Here you will find calculated values of the maximum atomic spin moment, mean nearest-neighbour distance, density and formation energy for 9 crystals of space group I-4m2. The calculations were done with PBE in VASP 6.6.1.

```
crystal     max. spin moment of an atom (μB)  mean nearest-neighbour distance (Å)  density (g/cm³)  formation energy (eV/atom)
ErVO4                                  2.875                               1.9263            5.760                      −2.620
LiHfFeO4                               3.763                               2.0393            6.262                      −2.395
TaFeO4                                 3.756                               1.9870            6.596                      −2.181
Ba2MnReSb4                             3.273                               3.0015            7.083                      −0.328
Hf2TiNbO8                              0.480                               2.1539            8.301                      −3.020
Sr2MnRePb4                             3.525                               3.0420            8.803                       0.157
LaFePtGe2                              2.232                               2.6569            9.319                      −0.675
ZrMnOsMo                               1.537                               2.7330           11.421                      −0.052
ZrMnOsW                                1.174                               2.7317           13.763                      −0.072
```

There is a tendency, with some exceptions, for the formation energy to be higher in crystals where the mean nearest-neighbour distance is larger. Compare Hf2TiNbO8 with TaFeO4. Although Hf2TiNbO8 has the larger mean nearest-neighbour distance (2.1539 Å, against 1.9870 Å for TaFeO4), its formation energy of −3.020 eV/atom is lower than the −2.181 eV/atom of TaFeO4. For the 4 crystals in the table that contain oxygen, the formation energy averages −2.554 eV/atom, while the remaining crystals average −0.194 eV/atom.